Gap between filled and empty levels and maximum atomic spin moment of point defects in crystals that contain scandium

What we had here were 8 point defects in crystals that contain scandium, and for each of them we calculated the gap between filled and empty levels and maximum atomic spin moment with TPSS, using VASP 6.6.1. We did not relax the structures in these runs. That had been done beforehand with r2SCAN.

```
crystal	crystal structure	defect	gap between filled and empty levels (eV)	max. spin moment of an atom (μB)
ScAl2N3	Cm	F interstitial, cell of 37 atoms	0.52	0.399
ScVO4	I4_1/a	25% Pb	0.00	0.175
ScAl2InN4	P3m1	In vacancy, cell of 31 atoms	0.18	0.476
Sc4AlN5	C2/m	Sc vacancy (site 1 of 2), cell of 29 atoms	0.00	0.187
Sc2GaInO6	R3	Pb-doped, cell of 40 atoms	0.16	0.221
YSc2In3N6	Cm	Sc vacancy (site 1 of 2), cell of 23 atoms	0.00	0.336
Sc3InO6	Cm	11.1% Zn	0.02	0.184
ScAlN2	Cm	Ti-doped, cell of 24 atoms	0.22	0.521
```

The largest maximum atomic spin moment in the table belonged to Ti-doped ScAlN2 (0.521 μB), and the smallest maximum atomic spin moment belonged to ScVO4 with 25% Pb (0.175 μB). There was a rough trend: a larger gap between filled and empty levels tended to come with a larger maximum atomic spin moment. One exception was Sc3InO6 with 11.1% Zn against the Sc vacancy in YSc2In3N6. Sc3InO6 with 11.1% Zn had the larger gap between filled and empty levels (0.02 eV against 0.00 eV), yet its maximum atomic spin moment was smaller, 0.184 μB against 0.336 μB. When we split the table, the 3 crystals that contain oxygen averaged a maximum atomic spin moment of 0.193 μB and the rest one of 0.384 μB.